Values of lattice parameter c, effective electron mass, volume per atom and lattice parameter b for 7 crystals of space group Aem2 that contain selenium are given below. They were computed with VASP using PBEsol.

```
crystal	c (Å)	electron mass (mₑ)	volume per atom (Å³)	b (Å)
CaZnSnSe4	9.063	0.23	27.16	8.3887
Mg4Te2SeS	12.109	0.19	28.44	8.6601
MgZnSnSe4	11.168	0.16	26.40	8.1080
ZnIn2Se4	11.478	0.09	26.49	8.0429
In2CdSe4	11.562	0.09	28.21	8.2551
CdAg2SiSe4	11.368	0.07	25.04	8.3968
ZnCd2HgSe2S2	11.753	0.05	25.08	8.2133
```

Crystals with a larger effective electron mass tend to have a larger volume per atom. One exception: effective electron mass is 0.16 mₑ for MgZnSnSe4 and 0.09 mₑ for In2CdSe4, while volume per atom is 26.40 Å³ for MgZnSnSe4 and 28.21 Å³ for In2CdSe4, so the volume per atom of MgZnSnSe4 is smaller despite its larger effective electron mass.